The formation energy and mean nearest-neighbour distance of crystals that contain phosphorus

Each row of the table is one of 15 crystals that contain phosphorus, with its formation energy and mean nearest-neighbour distance as obtained from PW91 calculations in SIESTA.

```
crystal,formation energy (eV/atom),mean nearest-neighbour distance (Å)
ZrHfCuP (P2_1/m),-0.81,2.535
AlIn2SbP2 (I-4m2),-0.26,2.565
ScGaP2 (R-3m),-0.63,2.624
LiMnPO4 (R-3),-2.13,1.680
B7Sb4P3 (R3m),0.16,2.099
Al4As3P (Cm),-0.59,2.444
GaInSbP (R3m),-0.21,2.528
Al2PN (R3m),-0.78,2.050
SrHgPI (Pmm2),-0.88,2.852
Rb2Ti2Au2PN3 (Fmm2),-0.57,2.175
AlBP2 (R3m),-0.31,2.121
In5Sb4P (R3m),-0.13,2.792
AlIn2Sb2P (P3m1),-0.17,2.663
Ga3In2P5 (R3m),-0.32,2.443
HgPdP4 (Pc),-0.12,2.320
```

The mean nearest-neighbour distance ranges from 1.680 Å for LiMnPO4 to 2.852 Å for SrHgPI. For these crystals, the mean nearest-neighbour distance does not follow the formation energy in any clear way.

Calculations of this kind do not show whether all of these crystals can be made, and some of them exist only on paper.